Oxygen-doped crystals: distance to the site's neighbours and substitution energy

Calculations with the unnamed plane-wave code at the r2SCAN level furnish the distance to the site's neighbours and substitution energy of the 19 oxygen-doped crystals collected in the following table.

| crystal | crystal structure | defect | mean distance to neighbours (Å) | substitution energy (eV) |
|---|---|---|---|---|
| Ti8C5 | R-3m | O-doped, cell of 52 atoms | 2.183 | -4.0 |
| Al2PN | C222 | O-doped, +0.8% biaxial strain in the (110) plane, cell of 32 atoms | 2.052 | -3.4 |
| Hf2Ta3NbC6 | Pm | O-doped, cell of 24 atoms | 2.365 | -3.1 |
| Sr6GaN5 | P6_3/mcm | O-doped, cell of 24 atoms | 1.936 | -2.9 |
| Li3N | P6/mmm | O-doped, cell of 32 atoms | 2.083 | -2.7 |
| ScN | P6_3/mmc | O-doped, cell of 32 atoms | 2.217 | -2.6 |
| Li4HN | I4_1/a | O-doped, cell of 24 atoms | 2.054 | -2.3 |
| In2AsN | R3m | O-doped, −2% biaxial strain in the (0001) plane, cell of 28 atoms | 2.342 | -2.3 |
| Nb2CN | Imm2 | O-doped, cell of 32 atoms | 2.278 | -2.2 |
| Y4TaN5 | I4 | O-doped, cell of 40 atoms | 2.436 | -2.1 |
| Ti2CN | R-3m | O-doped, cell of 28 atoms | 2.205 | -2.0 |
| Nb4N5 | I4/m | O-doped, cell of 36 atoms | 2.269 | -1.9 |
| ZrHfN | Pmn2_1 | O-doped, cell of 24 atoms | 2.277 | -1.7 |
| HfNb3C2N2 | P-6m2 | O-doped, cell of 32 atoms | 2.294 | -1.6 |
| Al2InN3 | Cm | O-doped, cell of 36 atoms | 2.011 | -1.6 |
| Zr2HfTi2N5 | Cm | O-doped, cell of 30 atoms | 2.326 | -1.5 |
| Ta6AlSiC4 | P-6m2 | O-doped, cell of 48 atoms | 2.313 | -1.2 |
| MnCN2 | R-3m | O-doped, cell of 32 atoms | 1.213 | 0.2 |
| MgF2 | rutile | O-doped, cell of 24 atoms | 2.035 | 4.0 |

- Knowing the substitution energy of a crystal in this set would tell one little about its distance to the site's neighbours.
- At 2.436 Å, the distance to the site's neighbours of O-doped Y4TaN5 is the largest in the table, whereas that of O-doped MnCN2, at 1.213 Å, is the smallest.
- For the other crystals the mean distance to the site's neighbours is 2.111 Å, while for the 3 that contain tantalum it is 2.371 Å.

Only neutral defects are considered here, and their energies assume that atoms are exchanged with the pure elements.